Table of density of states near the Fermi level and Fermi velocity for crystals that contain carbon

For 16 crystals that contain carbon, the table gives the density of states near the Fermi level and Fermi velocity as calculated with LDA using FLEUR MaX-R8.1. The geometries used here had been relaxed with PBE. The mean atomic mass is not a calculated result but follows from the formula.

```json
[
  {"crystal": "ZrTiC2 (P4/mmm)", "mean atomic mass (u)": 41, "DOS within 0.2 eV of the Fermi level (states/eV per atom)": 0.16, "mean Fermi velocity (×10⁵ m/s)": 4.9},
  {"crystal": "TiMoCN (R3m)", "mean atomic mass (u)": 42, "DOS within 0.2 eV of the Fermi level (states/eV per atom)": 0.40, "mean Fermi velocity (×10⁵ m/s)": 5.1},
  {"crystal": "ZrC (rock salt)", "mean atomic mass (u)": 52, "DOS within 0.2 eV of the Fermi level (states/eV per atom)": 0.16, "mean Fermi velocity (×10⁵ m/s)": 5.5},
  {"crystal": "ZrNbC2 (R-3m)", "mean atomic mass (u)": 52, "DOS within 0.2 eV of the Fermi level (states/eV per atom)": 0.32, "mean Fermi velocity (×10⁵ m/s)": 6.2},
  {"crystal": "ZrMoCN (P3m1)", "mean atomic mass (u)": 53, "DOS within 0.2 eV of the Fermi level (states/eV per atom)": 0.73, "mean Fermi velocity (×10⁵ m/s)": 3.1},
  {"crystal": "TiTaAlC (R3m)", "mean atomic mass (u)": 67, "DOS within 0.2 eV of the Fermi level (states/eV per atom)": 0.33, "mean Fermi velocity (×10⁵ m/s)": 3.6},
  {"crystal": "TaVSiC (R3m)", "mean atomic mass (u)": 68, "DOS within 0.2 eV of the Fermi level (states/eV per atom)": 0.90, "mean Fermi velocity (×10⁵ m/s)": 3.5},
  {"crystal": "HfNbC2 (R-3m)", "mean atomic mass (u)": 74, "DOS within 0.2 eV of the Fermi level (states/eV per atom)": 0.32, "mean Fermi velocity (×10⁵ m/s)": 6.3},
  {"crystal": "ZrTaC2 (P4/mmm)", "mean atomic mass (u)": 74, "DOS within 0.2 eV of the Fermi level (states/eV per atom)": 0.29, "mean Fermi velocity (×10⁵ m/s)": 7.3},
  {"crystal": "TiWC (R3m)", "mean atomic mass (u)": 81, "DOS within 0.2 eV of the Fermi level (states/eV per atom)": 0.71, "mean Fermi velocity (×10⁵ m/s)": 2.6},
  {"crystal": "BaHfCCl (R3m)", "mean atomic mass (u)": 91, "DOS within 0.2 eV of the Fermi level (states/eV per atom)": 0.38, "mean Fermi velocity (×10⁵ m/s)": 4.8},
  {"crystal": "ZrWC (P3m1)", "mean atomic mass (u)": 96, "DOS within 0.2 eV of the Fermi level (states/eV per atom)": 0.59, "mean Fermi velocity (×10⁵ m/s)": 2.1},
  {"crystal": "HfTaC2 (P4/mmm)", "mean atomic mass (u)": 96, "DOS within 0.2 eV of the Fermi level (states/eV per atom)": 0.28, "mean Fermi velocity (×10⁵ m/s)": 7.7},
  {"crystal": "HfAlWC (R3m)", "mean atomic mass (u)": 100, "DOS within 0.2 eV of the Fermi level (states/eV per atom)": 0.45, "mean Fermi velocity (×10⁵ m/s)": 4.0},
  {"crystal": "TaAlWC (R3m)", "mean atomic mass (u)": 101, "DOS within 0.2 eV of the Fermi level (states/eV per atom)": 0.75, "mean Fermi velocity (×10⁵ m/s)": 3.8},
  {"crystal": "TaWSiC (R3m)", "mean atomic mass (u)": 101, "DOS within 0.2 eV of the Fermi level (states/eV per atom)": 0.73, "mean Fermi velocity (×10⁵ m/s)": 4.1}
]
```

In most cases, a crystal with a higher Fermi velocity has a lower density of states near the Fermi level. Compared with ZrTiC2, HfNbC2 has the higher Fermi velocity (6.3 ×10⁵ m/s against 4.9 ×10⁵ m/s) and still the higher density of states near the Fermi level (0.32 states/eV per atom against 0.16 states/eV per atom). The 5 crystals that contain tungsten have a mean density of states near the Fermi level of 0.65 states/eV per atom. The others average 0.39 states/eV per atom.

Such calculations leave open whether all of these crystals can be made. Several are known only on paper.